**Overview of defect formation energy and maximum gap near the Fermi level in point defects in crystals that contain indium**

The table lists the defect formation energy and maximum gap near the Fermi level of 8 point defects in crystals that contain indium, calculated with PBE in GPAW 26.7.0.

```
crystal	crystal structure	defect	defect formation energy (eV)	max. gap near the Fermi level (eV)
InAlN2	P3m1	Al-on-In antisite, cell of 36 atoms	-3.172	1.1
AlGaInAs3	Cm	Al-on-Ga antisite (site 2 of 2), cell of 24 atoms	-0.295	0.3
AlIn3O6	R3	Al-on-In antisite (site 1 of 3), cell of 40 atoms	-2.865	1.6
TaInO4	P2/c	Ta vacancy, cell of 23 atoms	17.631	3.0
InBi2SbTe3Se3	–	Se-on-Te antisite (next to 1 Bi and 2 In), sheet, cell of 20 atoms	-0.295	0.6
InN	wurtzite	N vacancy, cell of 35 atoms	1.258	0.8
InNi2SbO6	R3	Sb-on-In antisite, cell of 40 atoms	1.540	0.6
Al2In3P5	Imm2	In-on-Al antisite, cell of 30 atoms	0.741	1.2
```

The largest and smallest values of maximum gap near the Fermi level are found for the Ta vacancy in TaInO4 (3.0 eV) and the Al-on-Ga antisite in AlGaInAs3 (0.3 eV) respectively. The defect formation energy and the maximum gap near the Fermi level show no clear relation in this table. For the energies below, the defects are neutral and the pure elements serve as the source and sink of atoms.